**Comparing elastic constant C12, elastic constant C44 and formation energy among crystals of space group P-3m1**

For 11 crystals of space group P-3m1, we collect here the elastic constant C12, elastic constant C44 and formation energy as calculated with PET-OMat-S using UPET.

| crystal | C12 (GPa) | C44 (GPa) | formation energy (eV/atom) |
|---|---|---|---|
| ZrTaC2 | 134.79 | 199 | −0.791 |
| Zr2MoN3 | 200.50 | 172 | −1.273 |
| ZrTaAlC | 77.05 | 107 | −0.612 |
| Cr2Si | 123.62 | 53 | −0.165 |
| Ti3MoGe2 | 146.79 | 37 | −0.478 |
| TlIr2Pb2 | 86.75 | 30 | 0.354 |
| BaSrPt2AsP | 84.79 | 25 | −1.012 |
| Cd3Ag2Au3Pd4 | 93.19 | 16 | −0.229 |
| CdPb2Te3 | 32.66 | 15 | −0.366 |
| KEuAu2As2 | 53.68 | 13 | −0.693 |
| Hg2SnTe2Se | 34.34 | 9 | −0.116 |

- The elastic constant C12 and the elastic constant C44 tend to rise together, with a higher elastic constant C12 generally accompanied by a higher elastic constant C44.
- Not every crystal follows this pattern. Compare Cd3Ag2Au3Pd4 and ZrTaAlC, whose elastic constant C12 values are 93.19 GPa and 77.05 GPa, respectively. Although the elastic constant C12 of Cd3Ag2Au3Pd4 is higher, its elastic constant C44 (16 GPa) is lower than that of ZrTaAlC (107 GPa).
- Of all entries, Zr2MoN3 shows the highest elastic constant C12, 200.50 GPa, and CdPb2Te3 the lowest, 32.66 GPa.
- Of the crystals in the table, 3 contain zirconium. Their mean elastic constant C12 is 137.45 GPa, against 81.98 GPa for the others.

Not all of these crystals need be possible to make, and calculations of this kind cannot settle the question. Some exist only on paper.